### Table of density and mean nearest-neighbour distance for crystals of space group Cmmm

Calculated data: density and mean nearest-neighbour distance of 13 crystals of space group Cmmm. Method: PBEsol. Program: Quantum ESPRESSO. Mean atomic mass does not depend on the calculations. The formula fixes it.

```
crystal	mean atomic mass (u)	density (g/cm³)	mean nearest-neighbour distance (Å)
Te	127.6	6.82	3.135
In2Cu	97.7	8.25	2.789
La4PtO8	67.6	7.95	2.134
La4PdO8	60.8	7.22	2.134
LaY3N4	57.7	6.28	2.455
La4NiO8	57.1	7.06	2.087
ZrTeO4	47.1	5.79	2.112
AlWO4	45.8	7.65	1.899
ZnCdH2F2	36.3	5.21	1.885
LiInF4	33.0	4.49	2.011
Sc3GaN4	32.6	5.03	2.182
Ti3SnO8	32.5	5.00	1.957
CaMgF4	23.4	2.93	2.042
```

- Te has the largest mean nearest-neighbour distance in the table, 3.135 Å. ZnCdH2F2 has the smallest mean nearest-neighbour distance, 1.885 Å.
- There is a tendency here. Crystals with a larger mean nearest-neighbour distance usually have a higher mean atomic mass.
- Sc3GaN4 goes against this: its mean nearest-neighbour distance is larger than that of La4NiO8 (2.182 Å against 2.087 Å), yet its mean atomic mass is lower (32.6 u against 57.1 u).
- CaMgF4 and ZnCdH2F2 also break the trend. CaMgF4 has the larger mean nearest-neighbour distance (2.042 Å against 1.885 Å), but its mean atomic mass of 23.4 u is lower than the 36.3 u of ZnCdH2F2.